For each of 8 point defects in crystals that contain chlorine, the table gives the maximum atomic spin moment and maximum gap near the Fermi level, computed with PBE+D3 using the SIESTA code. Each structure had first been relaxed with PBEsol, a separate method from that used for the calculations themselves.

\begin{tabular}{lrrrr}
\hline
crystal & crystal structure & defect & max. spin moment of an atom (μB) & max. gap near the Fermi level (eV) \\
\hline
Li3Ag3BrCl5 & P3m1 & Ag vacancy (site 2 of 3), cell of 35 atoms & 0.09 & 1.98 \\
LiCl & rock salt & S-doped, cell of 54 atoms & 0.70 & 5.59 \\
BaCl2 & Pnma & Cl vacancy (3-fold site), cell of 23 atoms & 0.18 & 4.53 \\
Na6S2ClO8F & Fm-3m & S vacancy, cell of 35 atoms & 1.43 & 2.22 \\
Cs2LiInCl4 & P4mm & S-doped, cell of 32 atoms & 0.77 & 2.78 \\
CaH2CClO3 & C2/m & Li interstitial, cell of 33 atoms & 0.27 & 3.13 \\
Cs5RbCl6 & P-3m1 & Cs vacancy (site 1 of 3), cell of 35 atoms & 0.13 & 5.14 \\
Na3Ag2Cl5 & Immm & Ag vacancy, cell of 29 atoms & 0.12 & 2.70 \\
\hline
\end{tabular}

The S vacancy in Na6S2ClO8F has the largest maximum atomic spin moment in the table, 1.43 μB, and the Ag vacancy in Li3Ag3BrCl5 the smallest maximum atomic spin moment, 0.09 μB. There is no obvious pattern linking the maximum atomic spin moment to the maximum gap near the Fermi level in this set.